### Comparison of substitution energy, density of states near the Fermi level and change in volume per atom across bismuth-doped crystals

Listed below are the substitution energy, density of states near the Fermi level and change in volume per atom of 8 bismuth-doped crystals. None of the values is taken from experiment: each was calculated with PBE, with VASP 6.6.1 used for the runs.

<table>
<tr><th>crystal</th><th>crystal structure</th><th>defect</th><th>substitution energy (eV)</th><th>DOS within 0.4 eV of the Fermi level (states/eV per atom)</th><th>change in volume (%)</th></tr>
<tr><td>La3Sn</td><td>Cu3Au type</td><td>Bi-doped, cell of 32 atoms</td><td>-0.126</td><td>1.2</td><td>0.279</td></tr>
<tr><td>CaPd2Ge2</td><td>I4/mmm</td><td>Bi-doped, −1.5% biaxial strain in the (001) plane, cell of 25 atoms</td><td>0.903</td><td>0.5</td><td>2.360</td></tr>
<tr><td>MoN</td><td>P6_3/mmc</td><td>Bi-doped, cell of 32 atoms</td><td>5.272</td><td>0.4</td><td>3.822</td></tr>
<tr><td>AuSb2</td><td>Pa-3</td><td>Bi-doped, cell of 24 atoms</td><td>0.097</td><td>0.4</td><td>0.708</td></tr>
<tr><td>HfNbCN</td><td>R3m</td><td>Bi-doped, cell of 28 atoms</td><td>6.197</td><td>0.3</td><td>3.655</td></tr>
<tr><td>MgHf2IN3</td><td>P4/mmm</td><td>Bi-doped, cell of 28 atoms</td><td>6.481</td><td>0.3</td><td>2.097</td></tr>
<tr><td>Si2GeC</td><td>Cm</td><td>Bi-doped, cell of 32 atoms</td><td>1.885</td><td>0.2</td><td>1.325</td></tr>
<tr><td>TaN</td><td>WC type</td><td>Bi-doped, cell of 36 atoms</td><td>6.752</td><td>0.1</td><td>2.291</td></tr>
</table>

A tendency can be seen in the table: where the density of states near the Fermi level is higher, the substitution energy is usually lower. The trend does not hold for Bi-doped HfNbCN and Bi-doped Si2GeC: although Bi-doped HfNbCN has the higher density of states near the Fermi level of the two (0.3 states/eV per atom against 0.2 states/eV per atom), its substitution energy of 6.197 eV is higher than the 1.885 eV of Bi-doped Si2GeC. For the 4 crystals that contain nitrogen, the substitution energy averages 6.175 eV. The remaining crystals average 0.690 eV. At one end of the range lies Bi-doped TaN, whose substitution energy of 6.752 eV is the highest in the table. At the other end lies Bi-doped La3Sn, with -0.126 eV.

The defects considered carry no charge, and the atoms added or removed are exchanged with the pure elements.